We calculated the volume per atom, lattice parameter b and formation energy of 10 crystals of space group Pm. The method was PBE+D3(BJ), and the program was GPAW. Unlike the other columns, the mean atomic mass is not computed. It is fixed by the composition.

| crystal | mean atomic mass (u) | volume per atom (Å³) | b (Å) | formation energy (eV/atom) |
|---|---|---|---|---|
| Hf2Ti2BrN4Cl3 | 57.9 | 18.479 | 3.40 | -1.7073 |
| HfTiTe2Se2 | 106.6 | 24.662 | 3.68 | -0.9839 |
| Nb2W2TeSeS6 | 79.4 | 19.154 | 3.29 | -0.9186 |
| HfSn3Se5S3 | 85.5 | 24.253 | 3.74 | -0.6709 |
| WMo3Se8 | 92.0 | 20.104 | 3.27 | -0.5378 |
| VAlTe2Se2 | 81.8 | 22.799 | 3.49 | -0.4473 |
| Re3SnSe2S6 | 85.6 | 19.046 | 3.18 | -0.3223 |
| W2Mo2Te7Se | 127.6 | 23.837 | 3.45 | -0.2215 |
| Re2WMoTe8 | 139.4 | 24.237 | 3.41 | -0.0854 |
| SbAs3Te3Se3 | 96.6 | 25.703 | 3.97 | -0.0739 |

Sorting by lattice parameter b roughly sorts the crystals by volume per atom as well. Where the lattice parameter b is larger, the volume per atom is usually larger. An example against the trend is Hf2Ti2BrN4Cl3. Its lattice parameter b of 3.40 Å exceeds the 3.27 Å of WMo3Se8. Its volume per atom of 18.479 Å³ is nonetheless smaller than that of WMo3Se8, which is 20.104 Å³. Hf2Ti2BrN4Cl3 and Re2WMoTe8 are almost equal in lattice parameter b. They are far apart in volume per atom: 18.479 Å³ against 24.237 Å³. Their values of lattice parameter b are 3.40 Å and 3.41 Å.